### Properties of crystals of space group Fm-3m: densities

In the following table, 10 crystals of space group Fm-3m are compared by their densities, as calculated with PBE in VASP. Values of the mean atomic mass come from the chemical formula alone and are not outputs of the calculations.

| crystal | density (g/cm³) | mean atomic mass (u) |
|---|---|---|
| PtRu3 | 14.07 | 125 |
| PtGe3 | 9.72 | 103 |
| Zr11Os4 | 9.54 | 118 |
| SrRh3 | 9.15 | 99 |
| Co3As | 8.88 | 63 |
| Ni3O | 7.60 | 48 |
| Zr7B | 6.43 | 81 |
| ZrC3 | 5.17 | 32 |
| Ca2SnF6 | 3.68 | 35 |
| GaB12 | 3.16 | 15 |

In most cases, a crystal with a higher mean atomic mass than another also has the higher density of the two. The tendency does not hold for Zr11Os4 and PtGe3: Zr11Os4 has the higher mean atomic mass of the two, 118 u against 103 u, but its density, 9.54 g/cm³, is lower than that of PtGe3, 9.72 g/cm³. Values of the density extend from 14.07 g/cm³ in the case of PtRu3 to 3.16 g/cm³ in the case of GaB12.